For 15 crystals that contain sulfur I calculated the band gap and minimum optical phonon frequency with HSE06+D3, running the calculations in VASP 6.6.1. The table lists the results. The mean atomic mass follows from the chemical formula alone, so it is not a computed result.

```
crystal           band gap (eV)  mean atomic mass (u)  min. optical phonon at Γ (cm⁻¹)
SnS2 (P6_3mc)              2.35                 60.94                             21.9
MoS2 (R3m)                 1.58                 53.36                            301.2
Sb2S3 (Pnma)               1.86                 67.94                             18.8
SiS2 (P2_1/c)              4.32                 30.74                             76.3
WS2 (P6_3/mmc)             1.67                 82.65                             21.9
AlS (P6_3/mmc)             2.47                 29.52                             17.9
WS2 (R3m)                  1.72                 82.65                            309.8
MoS2 (P6_3/mmc)            1.55                 53.36                             29.4
GaInS3 (Cmc2_1)            2.91                 56.14                             40.4
GaS (P6_3/mmc)             2.55                 50.89                             24.5
SO2 (Aea2)                 4.54                 21.35                             50.7
Zr3SeS5 (R3)               1.68                 56.99                             65.6
ZrS3 (P2_1/m)              1.98                 46.85                             77.8
SnS2 (CdI2 type)           2.48                 60.94                            205.9
SiS2 (CdI2 type)           2.26                 30.74                            242.3
```

Of all the crystals here, WS2 (R3m) has the highest minimum optical phonon frequency (309.8 cm⁻¹) and AlS the lowest minimum optical phonon frequency (17.9 cm⁻¹). Across this table, the band gap shows no clear dependence on the minimum optical phonon frequency.